Maximum shift of a host atom and density of states near the Fermi level for a set of point defects in crystals that contain sulfur

The table below lists the calculated maximum shift of a host atom and density of states near the Fermi level of 13 point defects in crystals that contain sulfur. All values were obtained with r2SCAN+D3(BJ) in VASP 6.6.1.

| crystal | crystal structure | defect | max. shift of a host atom (Å) | DOS within 0.4 eV of the Fermi level (states/eV per atom) |
|---|---|---|---|---|
| HfNbS4 | P-3m1 | Hf-on-Nb antisite, cell of 24 atoms | 0.03 | 0.28 |
| Hf3Te3Se2S | P3m1 | Se vacancy (site 1 of 2), cell of 35 atoms | 0.03 | 0.28 |
| NbMo3S8 | Pmm2 | S vacancy (site 2 of 4), cell of 23 atoms | 0.05 | 0.31 |
| PtSeS | P3m1 | S-on-Se antisite (site 2 of 3), cell of 36 atoms | 0.08 | 0.08 |
| TiNbS4 | P-6m2 | Ti-on-Nb antisite, cell of 24 atoms | 0.08 | 0.40 |
| TaWSe3S | P3m1 | Ta vacancy, cell of 23 atoms | 0.10 | 0.22 |
| NbWS4 | P-6m2 | W vacancy, cell of 23 atoms | 0.11 | 0.61 |
| TiTa2MoS8 | Pmm2 | Ta vacancy (site 2 of 2), cell of 23 atoms | 0.11 | 0.55 |
| NbMo3Se4S4 | Pm | S vacancy (site 1 of 4), cell of 23 atoms | 0.11 | 0.16 |
| TaSnS4 | P-3m1 | H interstitial, cell of 25 atoms | 0.21 | 0.24 |
| HfTaTe2S2 | P3m1 | Ta-on-Te antisite (next to 3 Ta), cell of 24 atoms | 0.29 | 0.37 |
| TiS2 | CdI2 type | Ti vacancy, cell of 26 atoms | 0.70 | 0.25 |
| TiMoS4 | P-6m2 | S interstitial, cell of 25 atoms | 1.03 | 0.17 |

For these crystals, knowing the maximum shift of a host atom says little about the density of states near the Fermi level. Crystals that contain titanium, of which there are 4, show a mean maximum shift of a host atom of 0.48 Å, while the other crystals average 0.11 Å.